The table below lists the substitution energy and change in volume per atom of 10 point defects in crystals that contain aluminium. All values were calculated with MACE-MPA-0 in MACE.

| crystal | crystal structure | defect | substitution energy (eV) | change in volume (%) |
|---|---|---|---|---|
| AlGaPN | Pm | O-doped, cell of 32 atoms | -2.70 | 2.428 |
| Al4Cu | I4/mmm | Ni-doped, cell of 25 atoms | -0.88 | -0.793 |
| Al2SbP | P-4m2 | Te-doped, cell of 32 atoms | -0.33 | 0.169 |
| AlCuTe2 | R-3m | Cd-doped, cell of 28 atoms | -0.32 | 2.475 |
| Al3InC3 | P-6m2 | Sn-doped, cell of 28 atoms | -0.31 | 0.252 |
| TiAl4Mo | C2/m | Cr-doped, cell of 24 atoms | 0.50 | -0.479 |
| Al2Cu | antifluorite | Zn-doped, cell of 24 atoms | 0.60 | 1.046 |
| AlGaInSb3 | Pmm2 | Si-doped, cell of 24 atoms | 1.01 | -2.042 |
| AlInAs2 | P-4m2 | Ge-doped, +3% biaxial strain in the (001) plane, cell of 32 atoms | 1.35 | 0.358 |
| AlNi | CsCl type | Cr-doped, cell of 32 atoms | 1.77 | 0.358 |

Among these crystals, the substitution energy is highest for Cr-doped AlNi and lowest for O-doped AlGaPN, with values of 1.77 eV and -2.70 eV respectively. If we compare change in volume per atom and substitution energy, no consistent pattern emerges in this set.

We treat only neutral defects, and we compute their energies for atoms exchanged with the pure elements.